The following table holds calculated minimum direct gaps for 19 crystals that contain zinc. The calculations used TASK and were run in GPAW 26.7.0. The structures entering these calculations are those obtained earlier by relaxation with r2SCAN. Unlike the other columns, the mean atomic mass is taken from the formula, not from the calculations.

| crystal | mean atomic mass (u) | minimum direct gap (eV) |
|---|---|---|
| ZnCd3O4 (Cmmm) | 58.3 | 0.685 |
| Zn5HgTe5S (P3m1) | 99.8 | 0.996 |
| Zn5CdTe5S (P3m1) | 92.4 | 1.450 |
| Zn2SiGeAs4 (I-4) | 66.4 | 1.617 |
| MgZn5Te5S (P3m1) | 85.1 | 1.890 |
| Ca2ZnAs2 (I4/mmm) | 59.1 | 2.096 |
| Zn2SiGeP4 (I-4) | 44.4 | 2.147 |
| ZnCdSeS (Pmm2) | 72.2 | 2.434 |
| Zn4Te3Se (P-4m2) | 90.4 | 2.448 |
| Zn3TeS2 (I-4m2) | 64.6 | 2.593 |
| K4ZnAs2 (R-3m) | 53.1 | 2.728 |
| Zn3BeTe4 (P-43m) | 89.4 | 3.012 |
| Zn4Se3S (P-43m) | 66.3 | 3.022 |
| MgZnSe2 (P3m1) | 61.9 | 3.300 |
| ZnGeO3 (Pnma) | 37.2 | 3.426 |
| ZnGeO3 (R-3) | 37.2 | 4.226 |
| ZnSiO3 (R-3c) | 28.3 | 4.705 |
| MgZnO2 (Pmmn) | 30.4 | 4.748 |
| Mg3ZnSi2O8 (R-3m) | 23.0 | 5.819 |

With 5.819 eV, Mg3ZnSi2O8 has the largest minimum direct gap of all, while the minimum direct gap of ZnCd3O4, 0.685 eV, is the smallest in the table. On the whole, a higher mean atomic mass goes with a smaller minimum direct gap. The tendency does not hold for Zn4Te3Se and ZnCd3O4. Although Zn4Te3Se has a higher mean atomic mass (90.4 u, compared with 58.3 u), its minimum direct gap is larger: 2.448 eV against 0.685 eV. Likewise, Zn3BeTe4 has the higher mean atomic mass when compared with Ca2ZnAs2 (89.4 u against 59.1 u), but the minimum direct gap of Zn3BeTe4, 3.012 eV, is larger than that of Ca2ZnAs2, 2.096 eV.